Calculations with PBE+U, carried out in VASP 6.6.1, gave the volume per atom, maximum atomic spin moment and band gap on the k-point mesh of 7 crystals that contain oxygen shown in the table. Gaps under 0.1 eV are given as zero. Unlike the other columns, the mean atomic mass was derived from the chemical formula rather than from the calculations.

| crystal | volume per atom (Å³) | max. spin moment of an atom (μB) | mean atomic mass (u) | gap on the k-point mesh (eV) |
|---|---|---|---|---|
| KCrAsO4 (Pna2_1) | 16.4 | 3.7 | 32.86 | 2.03 |
| GdSO4F (Pnma) | 14.1 | 6.8 | 38.90 | 5.78 |
| TlNiO2 (P6_3/mmc) | 14.0 | 1.7 | 73.77 | 0.00 |
| Mn2Ag2B2O7 (P-31c) | 13.3 | 4.2 | 35.33 | 0.00 |
| RbV2NiO7 (P2/c) | 13.1 | 1.3 | 32.55 | 0.35 |
| Ta2Mn2Cd2O9 (P-3c1) | 12.8 | 4.6 | 56.04 | 2.25 |
| Fe6NiO8 (P-1) | 10.6 | 4.2 | 34.78 | 1.40 |

When the crystals were compared pairwise, the one with the larger band gap on the k-point mesh usually also had the larger maximum atomic spin moment. An exception was KCrAsO4, whose band gap on the k-point mesh of 2.03 eV exceeded the 0.00 eV of Mn2Ag2B2O7, while its maximum atomic spin moment of 3.7 μB was smaller than the 4.2 μB of Mn2Ag2B2O7. The maximum atomic spin moment was largest for GdSO4F (6.8 μB) and smallest for RbV2NiO7 (1.3 μB). The 3 crystals that contain nickel had a mean maximum atomic spin moment of 2.4 μB, compared with 4.8 μB for the remainder.